Using VASP with r2SCAN-L, the density, band gap and lattice parameter a were calculated for 13 crystals of space group I-42d, and the table below presents them side by side.

<table>
<tr><th>crystal</th><th>density (g/cm³)</th><th>band gap (eV)</th><th>a (Å)</th></tr>
<tr><td>ZnBeO2</td><td>4.9</td><td>2.97</td><td>4.2746</td></tr>
<tr><td>CuPN2</td><td>5.3</td><td>1.99</td><td>4.4769</td></tr>
<tr><td>ZnBeS2</td><td>3.4</td><td>3.45</td><td>5.1550</td></tr>
<tr><td>Ga2SiS</td><td>3.8</td><td>1.57</td><td>5.5431</td></tr>
<tr><td>ZnGeAs2</td><td>5.2</td><td>0.35</td><td>5.6961</td></tr>
<tr><td>MgGeP2</td><td>3.0</td><td>1.69</td><td>5.7348</td></tr>
<tr><td>MgHgS2</td><td>4.9</td><td>1.50</td><td>5.7854</td></tr>
<tr><td>CdGeP2</td><td>4.5</td><td>0.99</td><td>5.7875</td></tr>
<tr><td>MgGeAs2</td><td>4.1</td><td>1.00</td><td>5.9473</td></tr>
<tr><td>AlCuTe2</td><td>5.2</td><td>1.47</td><td>6.0521</td></tr>
<tr><td>MgHgTe2</td><td>5.7</td><td>1.10</td><td>6.5119</td></tr>
<tr><td>GeSnP2</td><td>4.6</td><td>0.00</td><td>6.6350</td></tr>
<tr><td>GePbP2</td><td>5.9</td><td>0.20</td><td>6.8005</td></tr>
</table>

On the whole, the band gap and the lattice parameter a move in opposite directions: where the band gap is larger, the lattice parameter a is mostly smaller, with some exceptions. Compare AlCuTe2 with ZnGeAs2: AlCuTe2 has the larger band gap, 1.47 eV against 0.35 eV, while its lattice parameter a of 6.0521 Å is larger than the 5.6961 Å of ZnGeAs2. The lattice parameter a ranges from 4.2746 Å for ZnBeO2 up to 6.8005 Å for GePbP2, so these two crystals mark the smallest and the largest lattice parameter a in the table.